For 10 films with (010) faces, we calculated the density of states near the Fermi level, mean nearest-neighbour distance, band gap and surface energy with r2SCAN+rVV10, using the unnamed code. The results are collected in the table.

```
crystal,crystal structure,film,DOS within 0.2 eV of the Fermi level (states/eV per atom),mean nearest-neighbour distance (Å),band gap (eV),surface energy (J/m²)
NiPtSiGe(010),P2_1/m,7.1 Å,0.509,2.3060,0.00,1.847
NiPtSi2(010),Pmc2_1,17.4 Å,0.404,2.3116,0.00,2.507
Al6CoNi3Ru2(010),Cmmm,6.2 Å,0.502,2.4525,0.00,2.283
Cu4Pd(010),I4/m,3.7 Å,0.334,2.4745,0.00,2.014
NiSb2(010),Pnnm,12.5 Å,0.501,2.5000,0.00,1.069
NiSn(010),Pnma,9.5 Å,0.512,2.5108,0.00,1.599
TiSi(010),Cmmm,4.2 Å,0.408,2.6113,0.00,1.278
In2AuSb3(010),Imm2,20.9 Å,0.488,2.7218,0.00,0.569
AuPdSn8(010),C222,11.5 Å,0.414,2.7713,0.00,0.582
Th2SiGe(010),Pmc2_1,17.6 Å,0.712,2.8801,0.00,1.714
```

- The mean nearest-neighbour distance ranges from 2.3060 Å for NiPtSiGe(010) to 2.8801 Å for Th2SiGe(010).
- If you compare the surface energy and the mean nearest-neighbour distance column, you will see that a higher surface energy mostly goes with a smaller mean nearest-neighbour distance.
- One exception is Th2SiGe(010), whose surface energy of 1.714 J/m² is higher than the 1.069 J/m² of NiSb2(010), whilst its mean nearest-neighbour distance, 2.8801 Å, is larger than 2.5000 Å.